The table lists the minimum optical phonon frequency, density and mean nearest-neighbour distance of 11 crystals of two elements. All values were calculated with PBEsol in GPAW.

| crystal | structure | min. optical phonon at Γ (cm⁻¹) | density (g/cm³) | mean nearest-neighbour distance (Å) |
|---|---|---|---|---|
| HgTe | P6_3mc | 18 | 7.881 | 2.8188 |
| Ag2O | Pn-3m | 43 | 7.371 | 2.0390 |
| Si3Sn | P-3m1 | 45 | 3.619 | 2.4161 |
| AlGa3 | P4/mmm | 47 | 5.636 | 2.8729 |
| Si3Sn | Fmm2 | 86 | 3.432 | 2.4159 |
| Zr3C | R-3c | 93 | 6.460 | 2.2824 |
| VIr3 | Cu3Au type | 125 | 19.069 | 2.6834 |
| SrSi2 | R-3m | 128 | 3.268 | 2.7000 |
| TaB | Cmcm | 169 | 14.310 | 2.1357 |
| Al2Ru | P-3m1 | 171 | 5.819 | 2.5438 |
| ZnRe2 | I4/mmm | 190 | 17.198 | 2.6079 |

The highest minimum optical phonon frequency here is 190 cm⁻¹, for ZnRe2. The lowest is 18 cm⁻¹, for HgTe. These data show no clear trend of density with minimum optical phonon frequency. A similar minimum optical phonon frequency does not mean a similar density. TaB has 169 cm⁻¹ and 14.310 g/cm³, while Al2Ru has 171 cm⁻¹ and 5.819 g/cm³.